# Computed band gap and ionisation energy for a set of films that contain lead

This table reports calculated band gap and ionisation energy for 10 films that contain lead. All values come from r2SCAN+rVV10 calculations performed in VASP. All structures were first relaxed using PBEsol, and the present calculations were performed on these relaxed structures.

| crystal | crystal structure | film | band gap (eV) | ionisation energy (eV) |
|---|---|---|---|---|
| CdPbTeSe(11-20) | R3m | 6.4 Å | 1.951 | 5.1 |
| BaSn2PbS4(010) | – | 12 Å, Pb at the surface | 2.064 | 5.1 |
| Pb5Te4Se(11-20) | R-3m | 4.5 Å | 1.346 | 4.9 |
| PbSe(110) | rock salt | 8.6 Å | 1.312 | 4.8 |
| PbS(110) | rock salt | 12.5 Å | 1.309 | 4.6 |
| Sn2PbS3(11-20) | P-3m1 | 8.2 Å | 1.075 | 4.6 |
| SnPb4Se5(100) | I4/mmm | 8.6 Å | 0.969 | 4.6 |
| Pb4Se3S(110) | P4/mmm | 9.1 Å | 0.927 | 4.5 |
| Pb4TeSe2S(100) | I4/mmm | 15.4 Å | 0.542 | 4.3 |
| Sn4PbSe5(110) | I4/mmm | 9.0 Å | 0.329 | 4.1 |

In the majority of cases, the crystals of larger band gap are also those of higher ionisation energy.